## Computed values for crystals that contain boron: maximum atomic spin moments

For 11 crystals that contain boron, maximum atomic spin moments were calculated with PBE in VASP and are tabulated below. A note on structures. These were relaxed with PBEsol before the calculations here. A note on the mass column. No calculation is needed for it. It comes from the chemical formula alone.

```
crystal   structure  max. spin moment of an atom (μB)  mean atomic mass (u)
CeYIr6B4     P6/mmm                               0.2                   119
CoPtB          Fmmm                               1.1                    88
FeCoB2       Pmn2_1                               1.1                    34
FeMoB         P-62m                               1.2                    54
TaMnB4          R3m                               1.4                    47
MnCoB2        I-4m2                               1.6                    34
MnFe3B4          Pm                               1.7                    33
MnCoB2       Pmc2_1                               1.7                    34
FeCoB          Fmmm                               1.8                    42
VBO3           R-3c                               1.9                    22
Mn3BN3       P4/mmm                               2.8                    31
```

A rough rule holds in this set. A higher mean atomic mass tends to come with a smaller maximum atomic spin moment. Treat it as a tendency only. The trend does not hold for every pair. Compare TaMnB4 with FeCoB2. The mean atomic mass of TaMnB4 is 47 u, that of FeCoB2 is 34 u. But the maximum atomic spin moment of TaMnB4 is larger, at 1.4 μB against 1.1 μB. Look also at FeCoB and MnCoB2 (I-4m2). Here FeCoB has the higher mean atomic mass of the two, with 42 u against 34 u. Still, its maximum atomic spin moment of 1.8 μB is larger than the 1.6 μB found for MnCoB2 (I-4m2).